### Distance to the site's neighbours and change in volume per atom calculated for point defects in crystals that contain magnesium

We report here the distance to the site's neighbours and change in volume per atom of 17 point defects in crystals that contain magnesium, as calculated at the PET-OMat-S level in UPET.

```
crystal   crystal structure                                            defect  mean distance to neighbours (Å)  change in volume (%)
Mg4CdS5                 R3m                                             20% I                            3.044                  10.9
MgZnTe2                P3m1  25% In, −0.8% biaxial strain in the (0001) plane                            2.906                   2.7
MgZn3Te4              P-43m                                          8.33% Ga                            2.724                   0.7
MgHg3Te4              I-42m                        Ga-doped, cell of 32 atoms                            2.718                  −0.7
Mg2VBr6               P-31m                        Mn-doped, cell of 27 atoms                            2.690                  −0.1
Mg2ZnS3               P-3m1                        Au-doped, cell of 24 atoms                            2.661                   2.5
Mg2PBr                   Cm   25% Se, −3% biaxial strain in the (11-20) plane                            2.592                   0.8
Mg2PN3               Cmc2_1                        Na-doped, cell of 48 atoms                            2.297                   1.0
MgZn2O3                P3m1                        Ag-doped, cell of 36 atoms                            2.275                   1.7
Mg4TiN4               P-43m                                           6.25% C                            2.235                   1.1
MgBC                  P-6m2                                          8.33% Cl                            2.199                   5.3
Mg3B2O6                Pnnm                                          12.5% Hg                            2.089                   5.4
MgCu2O3                Pmmn                                           16.7% N                            2.075                  −0.1
MgZn7O8                  Pm                                          14.3% Cu                            2.005                  −0.5
MgTiN2                 Pnma                                           12.5% V                            1.984                  −0.7
MgF2               P4_2/mnm                        Al-doped, cell of 24 atoms                            1.906                   0.2
MgSiN2                  R3m                                             25% C                            1.777                   2.3
```

Although their distances to the site's neighbours are nearly equal, at 2.089 Å for Mg3B2O6 with 12.5% Hg and 2.075 Å for MgCu2O3 with 16.7% N, the two crystals differ markedly in change in volume per atom: 5.4 % against −0.1 %. No clear relationship between the distance to the site's neighbours and the change in volume per atom is apparent in this table.